### Distance to the site's neighbours and substitution energy across point defects in crystals that contain lanthanum

Table of distance to the site's neighbours and substitution energy for 18 point defects in crystals that contain lanthanum. The calculations were done in VASP with PBEsol.

```
crystal       crystal structure                                                             defect  mean distance to neighbours (Å)  substitution energy (eV)
Ba2LaTaCu2O8             P4/mmm                                         In-doped, cell of 28 atoms                             2.08                      -1.2
LaAu2Si2                 I4/mmm  In-doped, −1% biaxial strain in the (001) plane, cell of 25 atoms                             2.69                       0.7
La4Sb3                    I-43d                                         Pb-doped, cell of 28 atoms                             3.35                       1.2
NaLaTi2O6                 I-42m                                         Li-doped, cell of 40 atoms                             2.71                       0.1
La2GaIn                  P4/mmm                                         Sn-doped, cell of 32 atoms                             3.30                      -0.3
LaMg2Al3                 P6/mmm                                         Zn-doped, cell of 36 atoms                             2.74                      -0.3
LaAlTe3                   I-4m2                                         Ba-doped, cell of 25 atoms                             3.32                       1.0
LaB6                      Pm-3m                                          Y-doped, cell of 56 atoms                             3.02                       1.2
LaZn                  CsCl type                                         In-doped, cell of 32 atoms                             3.30                      -0.4
LaRu2Si2                 I4/mmm                                         Ni-doped, cell of 25 atoms                             2.45                       2.8
LaC2                     I4/mmm                                          B-doped, cell of 24 atoms                             1.41                       0.8
LaCuSi                 P6_3/mmc                                         Ga-doped, cell of 24 atoms                             2.48                       0.7
La2CuSi3                  P-6m2                                         Ba-doped, cell of 24 atoms                             3.27                       1.6
La2FeCoSi2                P-4m2                                         Pt-doped, cell of 24 atoms                             2.43                      -0.8
La3Al11                    Immm                                         Ge-doped, cell of 28 atoms                             3.08                       0.1
LaMgNi4                   F-43m                                         Zn-doped, cell of 24 atoms                             2.92                       0.1
LaTe                  rock salt                                         Cl-doped, cell of 32 atoms                             3.07                       0.2
BaLaCuBO5                  P4bm                                         Ag-doped, cell of 36 atoms                             2.08                       1.2
```

Sorting by substitution energy leaves the distance to the site's neighbours column without any clear trend. We treat the defects as neutral and give their energies for exchange of atoms with the pure elements.